### Point defects in crystals that contain indium, with calculated defect formation energy and maximum shift of a host atom

The table lists 12 point defects in crystals that contain indium with their defect formation energy and maximum shift of a host atom. All values were calculated with PBEsol in CP2K 2026.2.

```
crystal      crystal structure                                                                             defect  defect formation energy (eV)  max. shift of a host atom (Å)
Al2GaInN4                  I-4                                                Ga-on-In antisite, cell of 32 atoms                         -1.14                            0.1
In2Ir             antifluorite                                                  Ir interstitial, cell of 25 atoms                         -0.02                            0.1
Zr4AlInN2                P-6m2        Al-on-In antisite, −2% biaxial strain in the (0001) plane, cell of 32 atoms                          0.03                            0.0
InTlSb4                 P6/mmm                                                In-on-Tl antisite, cell of 36 atoms                          0.11                            0.0
In2Ni             antifluorite                                                   H interstitial, cell of 25 atoms                          0.26                            0.1
InCu7O4                   C2/m                                         Cu vacancy (site 2 of 4), cell of 23 atoms                          0.31                            0.1
Al3Ga2InAs6                 Cm                                  In-on-Al antisite (site 3 of 3), cell of 24 atoms                          0.61                            0.2
InAgPt3O8                  R3m                                          O vacancy (site 4 of 4), cell of 25 atoms                          1.96                            0.7
AlInP2                   P-4m2  P vacancy (next to 4 In), −1% biaxial strain in the (001) plane, cell of 31 atoms                          2.29                            0.3
GaIn2AsP2                 P3m1                                P vacancy (next to 3 Ga and 1 In), cell of 23 atoms                          2.38                            1.1
In2SeS                  Pmn2_1                               In vacancy (next to 1 In and 3 Se), cell of 31 atoms                          2.64                            1.3
Sc2GaInO6                P-3m1                                O vacancy (next to 3 Ga and 1 Sc), cell of 29 atoms                          3.83                            0.9
```

Crystals with a higher defect formation energy mostly have a larger maximum shift of a host atom as well. This is a tendency, and exceptions occur. The In-on-Tl antisite in InTlSb4 and the Ga-on-In antisite in Al2GaInN4 go against this tendency. The In-on-Tl antisite in InTlSb4 has the higher defect formation energy of the two (0.11 eV against -1.14 eV). Yet its maximum shift of a host atom is smaller (0.0 Å against 0.1 Å).

Each defect is neutral. Its energy is computed for atoms exchanged with the pure elements.